VASP 6.6.1 calculations with PBE provided the densities of the 11 crystals that contain rubidium in the table. The mean atomic mass given in the table derives from the formula alone.

| crystal | structure | mean atomic mass (u) | density (g/cm³) |
|---|---|---|---|
| RbSnTe | P4/nmm | 110.6 | 5.0 |
| RbTl | CsCl type | 144.9 | 5.3 |
| RbZrBr2 | P4/mmm | 84.1 | 5.2 |
| RbBi3 | P6/mmm | 178.1 | 8.4 |
| RbP3Te2 | P3m1 | 72.3 | 4.2 |
| RbBr | I4mm | 82.7 | 3.2 |
| Rb3Sb2P3 | Pm-3m | 74.1 | 3.5 |
| RbH2 | R-3m | 29.2 | 2.3 |
| Rb2ZrH4 | I-42m | 38.0 | 2.2 |
| RbPrSn | P1 | 115.0 | 5.1 |
| RbSnS | P4/mmm | 78.7 | 3.4 |

The table shows a tendency for the density to rise with the mean atomic mass. RbBr departs from this tendency: its mean atomic mass is higher than that of RbP3Te2 (82.7 u against 72.3 u), yet its density is lower (3.2 g/cm³ against 4.2 g/cm³).

The lower density of RbBr relative to RbP3Te2, despite its heavier atoms, follows from its volume per atom: 43.04 Å³ for RbBr compared with 28.28 Å³ for RbP3Te2. The density ranges from 2.2 g/cm³ for Rb2ZrH4 to 8.4 g/cm³ for RbBi3.